## Results for the electron–phonon coupling constant, c-axis phonon-limited resistivity at 300 K and maximum zone-centre phonon frequency without LO shift of crystals that contain palladium

We calculated the electron–phonon coupling constant, c-axis phonon-limited resistivity at 300 K and maximum zone-centre phonon frequency without LO shift of 8 crystals that contain palladium with PBEsol, using the unnamed plane-wave code, and collected the results in the table below.

```
crystal              electron–phonon coupling λ  c-axis phonon-limited resistivity at 300 K (μΩ cm)  max. phonon at Γ, no LO shift (cm⁻¹)
CoPdO2 (R-3m)                             0.053                                                 444                                687.18
Pd2Si (P-62m)                             0.308                                                  16                                367.37
Zr3Al3PdIr2 (P-62m)                       0.541                                                  21                                330.45
Cu3Pd (I4/mmm)                            0.098                                                   2                                251.74
PdPtGe (I-4m2)                            0.249                                                   4                                231.21
Cu3Pd3Sn2 (P-6m2)                         0.344                                                  10                                221.88
SrCuPdGe2 (I-4m2)                         0.667                                                  18                                215.36
AgAuPd2Sn2 (P-3m1)                        0.608                                                  36                                171.53
```

- Across the table, the maximum zone-centre phonon frequency without LO shift mostly decreased where the electron–phonon coupling constant increased.
- One deviation concerned Pd2Si and Cu3Pd. Although Pd2Si had the larger electron–phonon coupling constant, with 0.308 against 0.098, its maximum zone-centre phonon frequency without LO shift (367.37 cm⁻¹) was higher than that of Cu3Pd (251.74 cm⁻¹).
- The maximum zone-centre phonon frequency without LO shift ranged from 171.53 cm⁻¹ for AgAuPd2Sn2 to 687.18 cm⁻¹ for CoPdO2.